**Crystals of space group P6_3/mmc that contain nitrogen: computed lattice parameter c and density of states near the Fermi level**

The following table holds the lattice parameter c and density of states near the Fermi level of 6 crystals of space group P6_3/mmc that contain nitrogen. All values come from calculations with PBE in SIESTA.

| crystal | c (Å) | DOS within 0.2 eV of the Fermi level (states/eV per atom) |
|---|---|---|
| WN | 11.63 | 0.3 |
| MoN | 11.43 | 0.4 |
| RuMoN2 | 11.19 | 0.8 |
| CrMoN2 | 10.96 | 0.6 |
| ZrMoN2 | 11.90 | 0.3 |
| TaMoN2 | 11.63 | 0.3 |

The table shows a tendency for the density of states near the Fermi level to decrease as the lattice parameter c increases. RuMoN2 departs from this tendency. Its lattice parameter c is larger than that of CrMoN2 (11.19 Å against 10.96 Å), but its density of states near the Fermi level is higher (0.8 states/eV per atom against 0.6 states/eV per atom).